Below are 13 crystals that contain tungsten with their mean nearest-neighbour distance and density, as calculated in VASP 6.6.1 with r2SCAN. Unlike the other columns, the mean atomic mass needs no calculation beyond the formula.

```
crystal     structure  mean nearest-neighbour distance (Å)  density (g/cm³)  mean atomic mass (u)
WP        zinc blende                                2.335              9.1                107.41
WSiO4            Pmmm                                1.825              7.9                 45.99
Ca3WO6            R-3                                2.046              4.7                 40.01
VWC2             Pmm2                                2.149             10.9                 64.70
WMo3N2           Pmm2                                2.096             11.5                 83.28
AlRu2W        Heusler                                2.633             12.2                103.24
W2C              Pbcn                                2.105             17.0                126.56
W5MoN6          P-6m2                                2.181             14.9                 91.60
TiWSi2C4         P3m1                                1.929              6.0                 41.99
TaNbW2S8         Cmm2                                2.372              6.3                 74.83
WMo5N6           C2/m                                2.167             10.3                 62.30
W2MoSe9          Cmmm                                2.459              5.0                 97.86
AlWO4            C2/m                                1.897              7.7                 45.80
```

On the whole, the mean atomic mass and the mean nearest-neighbour distance go up together: a higher mean atomic mass tends to come with a larger mean nearest-neighbour distance. W2C and TaNbW2S8 go the other way. Although the mean atomic mass of W2C (126.56 u) is higher than that of TaNbW2S8 (74.83 u), the mean nearest-neighbour distance of W2C (2.105 Å) is smaller than that of TaNbW2S8 (2.372 Å). In terms of mean nearest-neighbour distance, WSiO4 sits at the low end with 1.825 Å and AlRu2W at the high end with 2.633 Å.